**Computed maximum zone-centre phonon frequency without LO shift and minimum optical phonon frequency in crystals that contain aluminium**

This table gives calculated values of the maximum zone-centre phonon frequency without LO shift and minimum optical phonon frequency for 17 crystals that contain aluminium. The calculations used PBEsol as implemented in Quantum ESPRESSO. The mean atomic mass follows from the formula alone and does not come from the calculations.

```
crystal      structure  max. phonon at Γ, no LO shift (cm⁻¹)  min. optical phonon at Γ (cm⁻¹)  mean atomic mass (u)
LiAlO2        P6_3/mmc                                958.34                             −233                 16.48
LaYAl2S6           R32                                393.20                             −107                 47.41
AlSbAs2           P3m1                                379.20                               27                 74.65
Al2Ga2SbAs3      P-4m2                                368.42                               59                 67.49
Sc2AlGaN4         Pmmm                                695.41                               60                 30.33
AlCuSe2          I-42d                                361.53                               60                 62.12
Al3Ga2InN6        P3m1                                824.94                               70                 34.94
AlGaSe3            R32                                308.38                               71                 66.72
Ti5Al4Cu        P4/mmm                                319.22                               83                 41.08
Al4Ni5Cu        P4/mmm                                369.47                               97                 46.49
Al5GaN6           P3m1                                843.22                              102                 24.06
Al5As4P            I-4                                405.48                              111                 46.56
TaAlO4            Cmmm                                843.13                              112                 45.32
Ga3AlN4           Amm2                                697.04                              136                 36.52
Al2GaInO6           R3                                685.27                              157                 33.45
AlHO2             Pa-3                               1623.98                              182                 15.00
Al2CoIr        Heusler                                356.50                              200                 76.28
```

In this table, the minimum optical phonon frequency and the mean atomic mass show no clear relation to each other. With 70 cm⁻¹ and 71 cm⁻¹, Al3Ga2InN6 and AlGaSe3 are nearly matched in minimum optical phonon frequency. In mean atomic mass, however, they differ clearly: 34.94 u for Al3Ga2InN6 and 66.72 u for AlGaSe3. Among these crystals, the minimum optical phonon frequency is highest for Al2CoIr and lowest for LiAlO2, at 200 cm⁻¹ and −233 cm⁻¹ respectively. In the table of phonon frequencies, negative values stand for imaginary frequencies, which indicate that the structure is not stable in this form.